The following table holds calculated density of states near the Fermi level and maximum atomic spin moment for 8 point defects in crystals that contain iron. We run all calculations with PBEsol in VASP 6.6.1.

| crystal | crystal structure | defect | DOS within 0.4 eV of the Fermi level (states/eV per atom) | max. spin moment of an atom (μB) |
|---|---|---|---|---|
| Fe3Ni4Pd3Pt2 | P2/m | Mn-doped, cell of 24 atoms | 0.94 | 3.285 |
| FeCo2NiB2 | Cm | Ru-doped, cell of 36 atoms | 1.03 | 1.979 |
| FeNiP | P-62m | Fe-on-Ni antisite, cell of 27 atoms | 0.69 | 1.589 |
| ZnFe2Ni3 | Pmmm | Fe-on-Ni antisite (next to 4 Fe, 4 Ni and 4 Zn), cell of 36 atoms | 0.80 | 2.489 |
| Fe3Mo | P6_3/mmc | Mo vacancy, cell of 23 atoms | 1.38 | 1.215 |
| MnFe3Ni12 | P4/mmm | 8.33% Co | 0.92 | 2.955 |
| Fe5SiB2 | I4/mcm | Ge-doped, cell of 32 atoms | 0.92 | 1.878 |
| Fe | R-3m | 3.12% Co, +4.5% biaxial strain in the (111) plane | 0.90 | 2.355 |

For density of states near the Fermi level, the values run between 0.69 states/eV per atom for the Fe-on-Ni antisite in FeNiP and 1.38 states/eV per atom for the Mo vacancy in Fe3Mo. In this table, density of states near the Fermi level and maximum atomic spin moment show no clear relation. On average, the density of states near the Fermi level comes to 0.88 states/eV per atom for the 5 crystals that contain nickel and to 1.07 states/eV per atom for the rest.